# Fluorine vacancies: maximum atomic spin moment and maximum gap near the Fermi level

The maximum atomic spin moment and maximum gap near the Fermi level shown here for 11 fluorine vacancies come from HSE06@PBE calculations run in GPAW. Before these calculations, all structures were relaxed with r2SCAN.

```
crystal     crystal structure                                     defect  max. spin moment of an atom (μB)  max. gap near the Fermi level (eV)
RbBe2BO3F2                R32                F vacancy, cell of 35 atoms                              0.07                               5.661
CaF2                 fluorite                F vacancy, cell of 23 atoms                              0.03                               6.818
InBF4                    Pnma  F vacancy (site 2 of 3), cell of 23 atoms                              0.12                               2.288
RbAsF6                    R-3                F vacancy, cell of 23 atoms                              0.26                               3.528
BaLiF3       cubic perovskite                F vacancy, cell of 39 atoms                              0.02                               6.714
K3SiF7                 P4/mbm  F vacancy (3-fold site), cell of 43 atoms                              0.23                               4.600
BaClF                  P4/nmm                F vacancy, cell of 23 atoms                              0.03                               5.051
LiF                 rock salt                F vacancy, cell of 53 atoms                              0.03                               7.059
PbF2                     Pnma  F vacancy (4-fold site), cell of 23 atoms                              0.08                               3.477
AlF3                     R-3c                F vacancy, cell of 31 atoms                              0.10                               6.331
HfSF2                  P4/mmm                F vacancy, cell of 31 atoms                              0.17                               1.433
```

Of all entries, the F vacancy in RbAsF6 has the largest maximum atomic spin moment, at 0.26 μB, and the F vacancy in BaLiF3 the smallest, at 0.02 μB. As a rule, a larger maximum gap near the Fermi level goes with a smaller maximum atomic spin moment in this table, though not in every case. Not every pair follows this. For the F vacancy in RbAsF6, the maximum gap near the Fermi level is larger than for the F vacancy in InBF4 (3.528 eV against 2.288 eV), but the maximum atomic spin moment is larger (0.26 μB against 0.12 μB). A similar maximum gap near the Fermi level does not imply a similar maximum atomic spin moment: the F vacancy in RbAsF6 and the F vacancy in PbF2 have 3.528 eV and 3.477 eV, but 0.26 μB and 0.08 μB.